# Calculated maximum atomic spin moment, formation energy and degree of spin polarisation near the Fermi level of crystals of four elements

This table holds 11 crystals of four elements. Its columns give the maximum atomic spin moment, formation energy and degree of spin polarisation near the Fermi level. All values came from PBE calculations in VASP 6.6.1.

| crystal | max. spin moment of an atom (μB) | formation energy (eV/atom) | degree of spin polarisation (%) |
|---|---|---|---|
| CdCuSn2O6 (R3) | 0.62 | -1.2280 | 100 |
| K2NiAgF6 (Fm-3m) | 1.07 | -2.0671 | 100 |
| K2LiFeH6 (P4/mmm) | 2.46 | 0.0007 | 81 |
| Ba2MnHgS4 (P4/mmm) | 3.83 | -1.1825 | 71 |
| MnFeNiPd (Ama2) | 3.55 | -0.0003 | 65 |
| Sc2Fe2N3Cl3 (P-6m2) | 3.48 | -0.6502 | 63 |
| MnFeNi3Pd3 (Amm2) | 3.68 | -0.1073 | 50 |
| Mn3Zn2Cr3C2 (P4mm) | 2.46 | 0.0362 | 23 |
| FeNi4Ir2Ge (P4/mmm) | 2.86 | -0.1187 | 18 |
| Sc3FeBC3 (Cm) | 1.12 | -0.4578 | 15 |
| ZrTiCrN3 (I4mm) | 2.46 | -1.2687 | 0 |

Knowing the degree of spin polarisation near the Fermi level did not help to predict the formation energy here. The two were not clearly related. These were calculated crystals. The calculations did not show that all can be made, and some exist only on paper.